**A table of electron affinity and band gap for films that contain zinc**

We calculated the electron affinity and band gap of 14 films that contain zinc with HSE06, using VASP, and collect the results here. The crystal structures were relaxed beforehand with PBEsol.

| crystal | crystal structure | film | electron affinity (eV) | band gap (eV) |
|---|---|---|---|---|
| Zn2CdTe2Se(11-20) | P3m1 | 4.3 Å | 2.910 | 3.141 |
| MgZn2S3(11-20) | P3m1 | 5.8 Å | 2.955 | 3.761 |
| MgZn2Te3(100) | – | 11 Å, Te at the surface | 3.077 | 2.824 |
| ZnCdTe2(110) | I-42d | 8.9 Å | 3.245 | 2.478 |
| ZnCd2Te3(11-20) | P3m1 | 9.0 Å | 3.369 | 2.389 |
| Zn5TeSeS3(100) | Imm2 | 5.9 Å | 3.397 | 2.226 |
| MgZnHgTe3(11-20) | P3m1 | 11.2 Å | 3.667 | 2.015 |
| Na3Li2Zn5Sb5(100) | – | 11 Å, Li at the surface | 3.718 | 0.772 |
| ZnCd2SeS2(100) | Imm2 | 8.1 Å | 3.731 | 2.825 |
| ZnCd3Se3S(010) | Cm | 10.4 Å | 3.819 | 2.552 |
| MgZnSe2(10-10) | P6_3mc | 7.1 Å | 3.873 | 2.621 |
| ZnGeN2(010) | Pna2_1 | 16.0 Å | 3.898 | 2.950 |
| InGaZnO4(11-20) | R3m | 8.3 Å | 4.200 | 2.997 |
| ZnHgSe2(10-10) | P6_3mc | 10.8 Å | 4.482 | 1.300 |

The band gap and the electron affinity do not show any clear connection across these crystals. The mean electron affinity is 3.277 eV for the 6 crystals that contain tellurium and 3.835 eV for all others. In this table, ZnHgSe2(10-10) has the largest electron affinity, at 4.482 eV, and Zn2CdTe2Se(11-20) the smallest, at 2.910 eV.